Computed values of volume per atom, density and elastic constant C12 for crystals that contain selenium

Calculated values of the volume per atom, density and elastic constant C12 are given below for 7 crystals that contain selenium. They were obtained with HSE06+D3, using VASP.

\begin{tabular}{lrrrr}
\hline
crystal & structure & volume per atom (Å³) & density (g/cm³) & C12 (GPa) \\
\hline
ZrSe2 & CdI2 type & 25.889 & 5.33 & 22 \\
Ga2TeSe & P3m1 & 27.945 & 5.14 & 20 \\
Zr2Se3S & P-3m1 & 25.312 & 4.94 & 23 \\
ScSiSe3 & P-31m & 24.896 & 4.13 & 23 \\
Zr2SeS3 & P-3m1 & 23.950 & 4.13 & 25 \\
Al2TeSe & P3m1 & 28.393 & 3.81 & 20 \\
SeCO & R3m & 25.631 & 2.31 & 3 \\
\hline
\end{tabular}

The elastic constant C12 and the volume per atom are broadly related in the opposite sense, a higher elastic constant C12 usually going with a smaller volume per atom. An exception is provided by Ga2TeSe and SeCO. The elastic constant C12 is higher for Ga2TeSe, at 20 GPa compared with 3 GPa, yet the volume per atom of Ga2TeSe is larger, at 27.945 Å³ compared with 25.631 Å³. When the 3 crystals that contain zirconium are taken separately, their elastic constants C12 average 23 GPa. The other crystals average 16 GPa.